## Crystals that contain sulfur: density and maximum zone-centre phonon frequency without LO shift

Below are the density and maximum zone-centre phonon frequency without LO shift of 9 crystals that contain sulfur. They come from SevenNet-0 calculations in SevenNet 0.13.0.

```
crystal	structure	density (g/cm³)	max. phonon at Γ, no LO shift (cm⁻¹)
NbCrS2O10	P4	3.6	1120.2
PbSO4	Pmn2_1	5.3	1046.9
Ta4S5O5	P-1	4.9	804.2
Sr2ZrSnS6	P-3m1	3.8	342.7
Zr3HfS8	P-42m	4.8	337.5
ZrHf3S8	P-4m2	6.0	329.2
Sr2ScS3F	I4mm	3.2	325.7
Zn4HgS5	R3m	4.8	303.5
Zn2PbSeS2	P3m1	5.3	273.3
```

In this table, maximum zone-centre phonon frequency without LO shift and density show no clear relation. ZrHf3S8 and Sr2ScS3F nearly match in maximum zone-centre phonon frequency without LO shift: 329.2 cm⁻¹ against 325.7 cm⁻¹. In density they do not: 6.0 g/cm³ against 3.2 g/cm³.